**Crystals of space group P6_3mc: minimum direct gaps**

The values of minimum direct gaps in the table come from PBE0 calculations in VASP on 8 crystals of space group P6_3mc. Before these calculations, we relax the crystal structures with PBEsol. The column for mean atomic mass follows directly from each formula and involves no calculation of the crystal.

| crystal | mean atomic mass (u) | minimum direct gap (eV) |
|---|---|---|
| ZnS | 48.72 | 4.23 |
| CdS | 72.23 | 2.93 |
| MgTe | 75.95 | 3.94 |
| ZnTe | 96.49 | 2.99 |
| HgS | 116.33 | 1.16 |
| CdTe | 120.00 | 2.28 |
| HgZnTe2 | 130.29 | 1.50 |
| HgPbTe2 | 165.75 | 1.79 |

Crystals with a higher mean atomic mass mostly have a smaller minimum direct gap. One exception involves HgPbTe2 and HgS. The mean atomic mass of HgPbTe2 is higher (165.75 u against 116.33 u), but its minimum direct gap is larger (1.79 eV against 1.16 eV).